### Crystals of space group R-3 compared by band gap and formation energy

Using VASP with PBE, band gap and formation energy were calculated for 8 crystals of space group R-3. The table gives the results. Mean atomic mass follows from the chemical formula alone and is given for comparison.

| crystal | band gap (eV) | mean atomic mass (u) | formation energy (eV/atom) |
|---|---|---|---|
| Cu2ReMoO6 | 0.0 | 51 | −1.21 |
| TiTeH2O6 | 1.8 | 27 | −1.33 |
| HfTeH2O6 | 2.6 | 40 | −1.49 |
| AgMo6S8 | 0.0 | 63 | −0.65 |
| Sc3InO6 | 3.8 | 35 | −3.02 |
| Li2ReMoO6 | 0.0 | 39 | −1.87 |
| CrNiC2O6 | 0.0 | 23 | −1.28 |
| ZrTeH2O6 | 2.5 | 32 | −1.46 |

- In general, the band gap falls as the formation energy rises, with a few departures.
- TiTeH2O6 and Li2ReMoO6 go against this: TiTeH2O6 has the higher formation energy (−1.33 eV/atom against −1.87 eV/atom), yet its band gap is larger, 1.8 eV against 0.0 eV.
- Series with one element replaced by the next heavier one in its group: TiTeH2O6 1.8 eV, ZrTeH2O6 2.5 eV, HfTeH2O6 2.6 eV. The band gap increases at each step.

Band gaps from PBE tend to be smaller than measured. These calculations say nothing about whether every crystal here can be made. Several may exist only on paper.